Computed formation energy, density and mean nearest-neighbour distance for crystals that contain oxygen

Listed here are formation energy, density and mean nearest-neighbour distance for 11 crystals that contain oxygen. The values were obtained from calculations with PBEsol in SIESTA 5.4.2.

| crystal | formation energy (eV/atom) | density (g/cm³) | mean nearest-neighbour distance (Å) |
|---|---|---|---|
| HfWO4 (P2/c) | -2.7034 | 10.20 | 2.0108 |
| TaInO4 (P2/c) | -2.4779 | 8.17 | 1.9660 |
| LiAgBi2O6 (R3) | -0.8800 | 7.58 | 2.1750 |
| WSn3O8 (Immm) | -1.7152 | 7.29 | 2.0192 |
| BiVO4 (Cmmm) | -1.8056 | 6.97 | 1.9434 |
| Sr2TaAlO6 (P4/mmm) | -3.2690 | 6.62 | 2.0846 |
| LaCoSeO2 (Pmm2) | -1.8713 | 6.61 | 2.0825 |
| Sb6C5O5 (Cm) | 0.3124 | 6.22 | 2.0299 |
| MgZn2O3 (C2/m) | -1.9469 | 5.83 | 2.1189 |
| LaMgNO (P4/mmm) | -1.9461 | 5.29 | 2.3396 |
| Rb2Sn2O3 (R-3m) | -1.4907 | 4.69 | 2.3583 |

Crystals with a larger mean nearest-neighbour distance mostly have a lower density. An exception is seen for LiAgBi2O6 and Sb6C5O5: LiAgBi2O6 has the larger mean nearest-neighbour distance of the two (2.1750 Å against 2.0299 Å), yet its density is higher (7.58 g/cm³ against 6.22 g/cm³). For HfWO4 and WSn3O8, the values of mean nearest-neighbour distance lie close together (2.0108 Å, 2.0192 Å), whereas those of density do not (10.20 g/cm³, 7.29 g/cm³). Some of these crystals exist only on paper, and whether all of them can be made is not shown by calculations of this kind.